## Computed surface energy and band gap across films with (11-20) faces

The table below lists the surface energy and band gap of 8 films with (11-20) faces, all calculated with r2SCAN in VASP 6.6.1.

| crystal | crystal structure | film | surface energy (J/m²) | band gap (eV) |
|---|---|---|---|---|
| BaNa2S2(11-20) | P-3m1 | 9.1 Å | 0.568 | 3.0 |
| MgCdS2(11-20) | R3m | 4.1 Å | 0.482 | 3.3 |
| RbPb2AsBr2(11-20) | P-6m2 | 4.3 Å | 0.225 | 1.6 |
| SnC(11-20) | R-3m | 3.5 Å | 0.589 | 0.0 |
| ThAg2(11-20) | P6/mmm | 9.6 Å | 1.369 | 0.0 |
| MgGeN2(11-20) | R3m | 6.4 Å | 1.333 | 1.3 |
| ZnCdHgTe3(11-20) | P3m1 | 4.5 Å | 0.180 | 2.1 |
| Cd3SeS2(11-20) | P-3m1 | 3.9 Å | 0.487 | 1.3 |

The surface energy spans from 0.180 J/m² for ZnCdHgTe3(11-20) up to 1.369 J/m² for ThAg2(11-20). On the whole, a higher surface energy goes with a smaller band gap in this table. Compared with RbPb2AsBr2(11-20), BaNa2S2(11-20) has the higher surface energy (0.568 J/m² against 0.225 J/m²). Even so, its band gap is larger: 3.0 eV against 1.6 eV.